Calculated minimum direct gaps of crystals that contain germanium

We calculated the minimum direct gaps of 9 crystals that contain germanium with RPBE in GPAW. The results are collected in the table below. Before these calculations, the structures had been relaxed with PBE, which is a different method. Only the mean atomic mass does not come from the calculations. It is computed from the formula.

| crystal | structure | minimum direct gap (eV) | mean atomic mass (u) |
|---|---|---|---|
| Ge8Te3Se3S2 | Pmm2 | 0.5 | 79.05 |
| Cs2Ge2Br3Cl3 | P-4m2 | 0.9 | 75.71 |
| HfSiGe2N4O2 | P1 | 3.0 | 43.99 |
| Si2Ge | Cm | 1.0 | 42.93 |
| ZrGeO4 | Pmn2_1 | 1.8 | 37.98 |
| GeO2 | P3_221 | 3.4 | 34.88 |
| SiGeO4 | Pmn2_1 | 2.6 | 27.45 |
| Si2GeO6 | C2 | 4.9 | 24.98 |
| Mg2SiGeO6 | R3 | 4.7 | 24.53 |

Among these crystals, the minimum direct gap ranges from 0.5 eV for Ge8Te3Se3S2 to 4.9 eV for Si2GeO6. Crystals with a larger minimum direct gap mostly have a lower mean atomic mass. This is a tendency, not a strict rule. HfSiGe2N4O2 and ZrGeO4 do not follow this tendency. HfSiGe2N4O2 has the larger minimum direct gap (3.0 eV against 1.8 eV), but its mean atomic mass is higher (43.99 u against 37.98 u). Split the table in two groups. The 6 crystals that contain oxygen have a mean minimum direct gap of 3.4 eV, and all others have a mean of 0.8 eV.